# Table of volume per atom and density for crystals of space group F-43m that contain selenium

We calculated the volume per atom and density of 18 crystals of space group F-43m that contain selenium with PBE, using VASP. The table collects the results. The mean atomic mass is not a calculated result. It follows from the formula.

```
crystal   volume per atom (Å³)  density (g/cm³)  mean atomic mass (u)
Mg2Se                     25.6             2.75                  42.5
Be2SeO4                   13.3             2.88                  23.0
ZnBe3Se4                  29.3             2.89                  51.0
BeSe                      22.9             3.19                  44.0
Si5Se                     16.4             3.70                  36.6
MgSe5                     22.6             5.14                  69.9
BeSe5                     21.6             5.18                  67.3
Sn4Se                     33.4             5.51                 110.8
AlSbSe4                   23.1             5.58                  77.4
SbSe2                     26.8             5.78                  93.2
MgSb4Se                   28.0             5.83                  98.4
ZnSe5                     21.8             5.84                  76.7
CdTeSe4                   23.5             6.54                  92.6
Sb5Se                     28.1             6.77                 114.6
NbSnSe4                   21.4             6.82                  87.9
InBiSe4                   24.8             7.15                 106.6
TaPSe4                    19.7             7.43                  88.0
Pb2Se                     33.8             8.07                 164.5
```

Crystals with a higher mean atomic mass mostly have a higher density too. Sn4Se and NbSnSe4 go against this. Sn4Se has the higher mean atomic mass, 110.8 u to 87.9 u, while its density of 5.51 g/cm³ is lower than the 6.82 g/cm³ of NbSnSe4. Volume per atom: 33.4 Å³ for Sn4Se, 21.4 Å³ for NbSnSe4. Density is mean atomic mass over this volume, so although the atoms of Sn4Se are heavier, the larger volume makes it the less dense of the two.